Listed below are the surface energy and mean nearest-neighbour distance of 11 films with (010) faces that contain silicon, each of them calculated at the MACE-MPA-0 level with MACE.

```
crystal           crystal structure    film  surface energy (J/m²)  mean nearest-neighbour distance (Å)
Cd2SiO4(010)                   Pbam   4.9 Å                  1.107                                 1.91
NiPtSi2(010)                 Pmc2_1  11.6 Å                  1.782                                 2.32
NiPtSiGe(010)                P2_1/m   5.4 Å                  1.324                                 2.34
Ni2Pd3PtSi3(010)               Amm2   5.3 Å                  1.705                                 2.34
ZrNiSi2(010)                 Pmn2_1  17.2 Å                  1.964                                 2.44
HfVSi4(010)                    Amm2   3.6 Å                  1.710                                 2.48
ScNbSi2(010)                 Pmc2_1   5.2 Å                  1.788                                 2.51
VW2Si6(010)                    C2/m   9.0 Å                  1.881                                 2.52
W2MoSi5Ge(010)                   Cm   4.6 Å                  1.776                                 2.55
WSiGe(010)                     Fmm2  20.9 Å                  1.469                                 2.60
NbWSi2Ge2(010)                 Amm2   9.4 Å                  1.526                                 2.62
```

Within this set, NbWSi2Ge2(010) has the largest mean nearest-neighbour distance, at 2.62 Å, whereas Cd2SiO4(010) has the smallest mean nearest-neighbour distance, at 1.91 Å. In this table, the surface energy and the mean nearest-neighbour distance do not appear to be related in any clear way.